Calculated surface energy and mean nearest-neighbour distance of films that contain titanium

The table below lists the surface energy and mean nearest-neighbour distance of 13 films that contain titanium, all calculated with LDA in SIESTA 5.4.2.

```
crystal,crystal structure,film,surface energy (J/m²),mean nearest-neighbour distance (Å)
TiMo(100),Cmmm,4.8 Å,2.994,2.5330
ZrTiSi2(100),Pmn2_1,9.2 Å,2.265,2.4839
TiSi2(001),Fddd,4.3 Å,2.259,2.4684
TiS(11-20),WC type,9.7 Å,2.258,2.4047
TiSiGe(100),Fdd2,4.9 Å,1.533,2.3515
Ti2NbN3(001),I4/mmm,19.2 Å,1.924,2.0748
Ti2C(110),Fd-3m,6.4 Å,2.413,2.0534
TiN(001),rock salt,10.5 Å,1.819,2.0486
Ti2N(001),I4_1/amd,8.8 Å,2.419,2.0312
HfTiO4(100),I-4m2,7.8 Å,1.009,1.8873
ZrTiO4(001),I4_1/a,7.8 Å,1.440,1.8734
Li2TiF6(001),P4_2/mnm,17.8 Å,0.486,1.8726
TiO2(001),C2/m,12.7 Å,0.847,1.8406
```

The surface energy ranges from 0.486 J/m² for Li2TiF6(001) up to 2.994 J/m² for TiMo(100). Where the mean nearest-neighbour distance is larger, the surface energy is usually higher too. For TiS(11-20) and Ti2N(001) the rule breaks down. The mean nearest-neighbour distance is 2.4047 Å for TiS(11-20) and 2.0312 Å for Ti2N(001), while the surface energy is 2.258 J/m² for TiS(11-20) and 2.419 J/m² for Ti2N(001), so the surface energy of TiS(11-20) is lower. A further exception comes from comparing TiSi2(001) with Ti2C(110). For mean nearest-neighbour distance, TiSi2(001) reaches 2.4684 Å and Ti2C(110) reaches 2.0534 Å, so the mean nearest-neighbour distance of TiSi2(001) is larger. Even so, the surface energy of TiSi2(001) (2.259 J/m²) is lower than that of Ti2C(110) (2.413 J/m²). Averaged over the 3 crystals that contain oxygen, the surface energy is 1.099 J/m², compared with 2.037 J/m² for the remaining ones.